# Crystals that contain hafnium: band gaps

We calculated band gaps for 12 crystals that contain hafnium with PBEsol, using CP2K, and put the results in the table below. The structures themselves were relaxed beforehand with PBE. The mean atomic mass is fixed by the formula alone and isn't an output of the calculations.

```
crystal            band gap (eV)  mean atomic mass (u)
HfSi4GeN8 (Pm)              2.59                    34
HfSiO4 (I4_1/a)             4.80                    45
Sr2HfTiO6 (Amm2)            2.72                    50
MgHf2ZnO6 (R3)              4.13                    54
Hf3Ge3N8 (Cc)               2.20                    62
Sr2HfPbO6 (P4/m)            1.38                    66
ZrHfS4 (Pc)                 0.72                    66
Hf2SeSF4 (P4/mmm)           1.02                    68
HfMo2N3 (P-6m2)             0.00                    69
HfCo2Si2 (I4/mmm)           0.00                    71
HfPbO3 (Amm2)               2.54                    87
Hf5CN4 (I4/mmm)             0.00                    96
```

- The band gap of HfSi4GeN8 is 2.59 eV, that of HfPbO3 is 2.54 eV, so hardly any difference. Their mean atomic mass, though, is 34 u versus 87 u.
- Band gap and mean atomic mass mostly pull in opposite directions in this table.
- It doesn't hold for HfPbO3 compared with ZrHfS4. Its band gap is larger (2.54 eV against 0.72 eV), yet its mean atomic mass, at 87 u, is higher than that of ZrHfS4, at 66 u.
- If you split off the 5 crystals that contain oxygen, their average band gap is 3.11 eV, compared with 0.93 eV for the others.